**The mean nearest-neighbour distance and surface energy of films with (100) faces that contain oxygen**

Calculations with rigid-ion Morse in LAMMPS give the mean nearest-neighbour distance and surface energy of the 10 films with (100) faces that contain oxygen listed below.

| crystal | crystal structure | film | mean nearest-neighbour distance (Å) | surface energy (J/m²) |
|---|---|---|---|---|
| Sr2TiO4(100) | I4/mmm | 9.7 Å | 2.112 | 1.085 |
| Li2MgZrO4(100) | I-4m2 | 10.5 Å | 2.063 | 1.348 |
| Mg5Zn2O7(100) | C2/m | 9.4 Å | 2.049 | 1.459 |
| Mg3Zn2O5(100) | C2/m | 12.8 Å | 2.010 | 2.775 |
| Mg2Sn3O8(100) | C2/m | 9.9 Å | 1.997 | 0.593 |
| SrCaTi2O6(100) | I-42m | 5.4 Å | 1.969 | 1.344 |
| MgZnO2(100) | Pmn2_1 | 4.9 Å | 1.931 | 1.277 |
| GeO2(100) | Pbcn | 8.8 Å | 1.802 | 2.820 |
| SnSiO4(100) | P-42_1m | 8.9 Å | 1.729 | 1.499 |
| SiGeO4(100) | Pmn2_1 | 5.5 Å | 1.670 | 1.258 |

The highest surface energy belongs to GeO2(100) (2.820 J/m²), the lowest surface energy to Mg2Sn3O8(100) (0.593 J/m²). In this table, the surface energy and the mean nearest-neighbour distance show no clear relation.